## Table of band gap, volume per atom, net spin moment per atom and elastic constant C44 for crystals that contain oxygen

The table lists the band gap, volume per atom, net spin moment per atom and elastic constant C44 of 8 crystals that contain oxygen, all calculated with PBEsol in the unnamed plane-wave code.

| crystal | structure | band gap (eV) | volume per atom (Å³) | net moment per atom (μB) | C44 (GPa) |
|---|---|---|---|---|---|
| Gd2O3 | P-3m1 | 3.0 | 13.851 | 2.80 | 78 |
| Y2Mn2O7 | Fd-3m | 1.2 | 10.856 | 0.55 | 118 |
| Lu2Mn2O7 | Fd-3m | 1.2 | 10.561 | 0.55 | 118 |
| Sr2CuTeO6 | I4/m | 0.3 | 12.471 | 0.10 | 40 |
| CrBiO3 | R32 | 0.2 | 12.642 | 0.60 | 51 |
| Ba2RuPbO6 | P4/mmm | 0.0 | 14.508 | 0.27 | 56 |
| CaRh2O6 | P-31m | 0.0 | 12.356 | 0.21 | 43 |
| CrReO4 | P-43m | 0.0 | 13.429 | 0.79 | 20 |

Crystals with a higher elastic constant C44 mostly had a larger band gap as well. The tendency did not hold for Ba2RuPbO6 and Sr2CuTeO6. Ba2RuPbO6 had an elastic constant C44 of 56 GPa and a band gap of 0.0 eV, while Sr2CuTeO6 had 40 GPa and 0.3 eV, so the higher elastic constant C44 came with the smaller band gap.

Band gaps calculated with PBEsol are usually smaller than measured ones.